The band gap and density of crystals of space group Cm that contain selenium

VASP was used with PBEsol to calculate the band gap and density of 13 crystals of space group Cm that contain selenium. The table gives the results. The mean atomic mass is not a calculated result. It follows from the formula.

| crystal | mean atomic mass (u) | band gap (eV) | density (g/cm³) |
|---|---|---|---|
| SnPb3Te2Se2 | 144.18 | 0.00 | 7.79 |
| Cd3Pb9Te6SeS5 | 133.62 | 0.49 | 7.91 |
| Hg3SeS2 | 124.14 | 0.00 | 7.73 |
| Ge2Bi2Se5 | 106.45 | 0.32 | 6.59 |
| Sb4Te3Se2S | 105.98 | 0.00 | 6.28 |
| GeSn3Te2Se2 | 105.24 | 0.00 | 6.25 |
| Cd6Te2SeS3 | 92.07 | 0.51 | 5.41 |
| Ti2FeTe3Se | 87.62 | 0.00 | 7.01 |
| Mn2CuBiSe4 | 87.29 | 0.35 | 6.07 |
| Zn5Te3Se2 | 86.76 | 1.02 | 5.62 |
| Ge3Sn2TeSe2S2 | 80.50 | 0.32 | 5.48 |
| Na4TiZn2SnSe6S2 | 57.95 | 0.55 | 3.96 |
| Mg2Zn6TeSeS6 | 52.49 | 0.64 | 4.07 |

Crystals with a higher mean atomic mass mostly have a higher density as well. Check Sb4Te3Se2S and Ti2FeTe3Se for yourself. Sb4Te3Se2S has the higher mean atomic mass (105.98 u, against 87.62 u for Ti2FeTe3Se), yet its density (6.28 g/cm³) is lower than that of Ti2FeTe3Se (7.01 g/cm³). The heavier atoms belong to Sb4Te3Se2S. So does the lower density. More room per atom explains this: 28.0 Å³ for Sb4Te3Se2S, 20.8 Å³ for Ti2FeTe3Se. Density equals mean atomic mass over volume per atom.